Collected below are 6 sheets that contain indium and their mean nearest-neighbour distance and minimum direct gap, each value the result of a PBEsol+D3(BJ) calculation in SIESTA.

| crystal | form | mean nearest-neighbour distance (Å) | minimum direct gap (eV) |
|---|---|---|---|
| InTe | 2 layers | 2.7956 | 1.218 |
| Ga2In2TeSe3 | single layer | 2.5354 | 1.254 |
| GaInTe2 | single layer | 2.6765 | 1.504 |
| In4TeSe2S | single layer | 2.6329 | 1.559 |
| GaInSe2 | single layer | 2.5579 | 1.801 |
| GaInS2 | single layer | 2.4365 | 2.353 |

By and large, the larger the mean nearest-neighbour distance, the smaller the minimum direct gap. In4TeSe2S and Ga2In2TeSe3 go against this tendency. In4TeSe2S has the larger mean nearest-neighbour distance (2.6329 Å against 2.5354 Å), yet its minimum direct gap is larger than that of Ga2In2TeSe3: 1.559 eV compared with 1.254 eV. GaInS2 tops the list for minimum direct gap with 2.353 eV, while InTe comes last with 1.218 eV.